The table gives volume per atom and density for 17 crystals that contain iron, calculated with EAM in LAMMPS.

```
crystal	volume per atom (Å³)	density (g/cm³)
FeNi2Pt (Imma)	11.636	13.1
FeCo (P2_1/m)	11.361	8.4
FeCo3Ni3Pd5 (P31m)	12.926	10.1
FePt3 (C2/m)	13.860	19.2
FeNi (P4mm)	11.306	8.4
Fe2Co5 (C2/m)	11.227	8.6
Fe4CoNi2Pd (Amm2)	11.955	8.8
Fe2Co2NiPd3 (P2/m)	12.792	9.9
Fe2CoNi2Pt3 (Fmm2)	11.945	15.2
FeCoPt2 (R3m)	13.109	16.0
FeNi9Pt2 (P4/mmm)	11.273	12.0
FePt3 (Cu3Au type)	13.920	19.1
Fe2Co2Ni3Pt (P4mm)	11.402	10.9
FeCo4Pd (Cm)	11.874	9.3
FeCo2 (I4/mmm)	11.273	8.5
FeNi3 (C2/m)	11.058	8.7
Fe5Co3 (Im-3m)	11.450	8.3
```

Broadly, volume per atom rises with density. FeNi9Pt2 and Fe4CoNi2Pd go against this tendency. The density of FeNi9Pt2 is 12.0 g/cm³ and that of Fe4CoNi2Pd is 8.8 g/cm³, but the volume per atom of FeNi9Pt2, 11.273 Å³, is smaller than that of Fe4CoNi2Pd, 11.955 Å³. Mean atomic mass in u, divided by volume per atom in Å³ and multiplied by 1.6605, gives the density in g/cm³. The volume per atom is largest for FePt3 (Cu3Au type) and smallest for FeNi3.